Here we look at 19 crystals that contain cobalt. The table shows their mean nearest-neighbour distance and density. We calculated these values with PBEsol, using Quantum ESPRESSO 7.5.

```
crystal           structure  mean nearest-neighbour distance (Å)  density (g/cm³)
CoW2Si3Ge3             I4mm                               2.5082              9.9
CoCu5                P4/mmm                               2.4821              9.4
CoNiRu2               P-6m2                               2.5132             11.1
CoNi2RuSi8               Cm                               2.3143              5.2
LiCo2Ge             Heusler                               2.3897              7.8
CoNiCu                 P3m1                               2.4334              9.4
Co3PtSi8               Pmmm                               2.3112              6.2
CoCu2PbSe4            I-42m                               2.3718              6.6
Co3Cu3Sb2              P4mm                               2.5980              9.7
CoPdPt2Si2Ge2          I4mm                               2.4126             11.1
VCoGe          half-Heusler                               2.3590              7.5
CoPt                   R-3m                               2.6202             16.2
CoRu2              P6_3/mmc                               2.5322             11.6
CoTe2                  Pa-3                               2.5647              8.6
YCo2B2               I4/mmm                               2.1569              6.6
CoHgO2                  R3m                               1.9138              8.9
CoPt3            Cu3Au type                               2.7061             19.1
FeCo                   P2/c                               2.4120              8.7
Sr2FeCoO6             Fm-3m                               2.0395              6.0
```

The mean nearest-neighbour distance is largest for CoPt3. Its value is 2.7061 Å. The mean nearest-neighbour distance is smallest for CoHgO2. Its value is 1.9138 Å. A pattern appears when we sort by mean nearest-neighbour distance. As the mean nearest-neighbour distance becomes larger, the density mostly becomes higher. Some crystals may break the pattern. Be careful with this trend. For CoTe2, the mean nearest-neighbour distance is 2.5647 Å and the density is 8.6 g/cm³. For CoPdPt2Si2Ge2, the mean nearest-neighbour distance is 2.4126 Å and the density is 11.1 g/cm³. Here the larger mean nearest-neighbour distance comes with a density that is lower.